**Calculated density, mean nearest-neighbour distance and minimum direct gap for crystals that contain scandium**

Here we look at 9 crystals that contain scandium. For each one, the table gives the density, mean nearest-neighbour distance and minimum direct gap as calculated with HSE06 using VASP.

| crystal | structure | density (g/cm³) | mean nearest-neighbour distance (Å) | minimum direct gap (eV) |
|---|---|---|---|---|
| LiScRhSb | F-43m | 7.1 | 2.7641 | 1.54 |
| ScCuS2 | R-3m | 3.3 | 2.2530 | 3.23 |
| ScAgO2 | R-3m | 5.5 | 2.0867 | 4.19 |
| Sc2AlInN4 | P2/m | 5.5 | 2.1815 | 2.71 |
| ScGaN2 | R-3m | 5.7 | 2.1659 | 4.22 |
| Ca2ScTaO6 | Fm-3m | 5.2 | 2.1432 | 4.76 |
| MgSc2O4 | R3m | 3.5 | 2.0183 | 5.05 |
| ScAlO3 | R3c | 4.1 | 1.9101 | 6.81 |
| ScAuTe2 | R-3m | 6.3 | 2.6595 | 1.64 |

A quick scan shows that the mean nearest-neighbour distance ranges from 1.9101 Å for ScAlO3 up to 2.7641 Å for LiScRhSb. As a general pattern, the mean nearest-neighbour distance tends to be smaller where the minimum direct gap is larger. Some crystals may not follow it. Exceptions do occur, such as ScCuS2 compared with Sc2AlInN4. With 3.23 eV against 2.71 eV, ScCuS2 has the larger minimum direct gap, but its mean nearest-neighbour distance (2.2530 Å) is larger than that of Sc2AlInN4 (2.1815 Å).